Collected here are 10 nitrogen interstitials in crystals that contain germanium together with their defect formation energy and maximum shift of a host atom, as calculated in MACE 0.3.16 with MACE-MPA-0.

```
crystal   crystal structure                            defect  defect formation energy (eV)  max. shift of a host atom (Å)
SiGeSnN4                 Pm  N interstitial, cell of 29 atoms                           2.1                            2.2
Si3Ge3N8                 R3  N interstitial, cell of 29 atoms                           3.2                            0.9
Cu3Ge              P6_3/mmc  N interstitial, cell of 25 atoms                           2.1                            0.4
TiCoGe                P-62m  N interstitial, cell of 28 atoms                           0.7                            0.3
Hf3Ge2               P4/mbm  N interstitial, cell of 31 atoms                          −2.3                            0.2
Si2GeN4              P2_1/m  N interstitial, cell of 29 atoms                           4.4                            0.2
Ge3N4                  P31c  N interstitial, cell of 29 atoms                           3.6                            0.2
Si5GeN8                  Pm  N interstitial, cell of 29 atoms                           4.6                            0.2
Ti5Ge3             P6_3/mcm  N interstitial, cell of 33 atoms                          −3.8                            0.1
Ge                    Pm-3m  N interstitial, cell of 33 atoms                           2.7                            0.1
```

At 4.6 eV, the defect formation energy of the N interstitial in Si5GeN8 is the highest in the table. At the other end stands the N interstitial in Ti5Ge3, whose defect formation energy of −3.8 eV is the lowest. For these crystals, there is no evident connection between the maximum shift of a host atom and the defect formation energy. The mean defect formation energy is 3.6 eV for the 5 crystals that contain nitrogen and −0.1 eV for those that do not. Here the defects carry no charge, and the energies refer to exchanging atoms with the pure elements.